Calculations with vdW-DF in VASP have now been completed for 10 crystals of two elements, and the table presents the resulting density and volume per atom. Unlike the other columns, the mean atomic mass was not calculated but derived from the formula.

```
crystal,structure,density (g/cm³),volume per atom (Å³),mean atomic mass (u)
NbIr,P4/mmm,14.29,16.6,143
AlRu,CsCl type,7.63,13.9,64
LaTe,rock salt,6.18,35.8,133
InTe,rock salt,5.99,33.6,121
Cu2O,Pn-3m,5.63,14.1,48
BN,zinc blende,3.40,6.1,12
SiC,P6_3mc,3.11,10.7,20
SiC,zinc blende,3.11,10.7,20
ScF3,ReO3 type,2.45,17.3,25
BN,R3m,2.15,9.6,12
```

A higher mean atomic mass is, for the most part, accompanied by a larger volume per atom. This does not hold for NbIr and InTe. The mean atomic mass is 143 u for NbIr and 121 u for InTe, while the volume per atom is 16.6 Å³ and 33.6 Å³, so the volume per atom of NbIr is smaller. The values of volume per atom are bounded by those of LaTe and BN (zinc blende), at 35.8 Å³ and 6.1 Å³ respectively.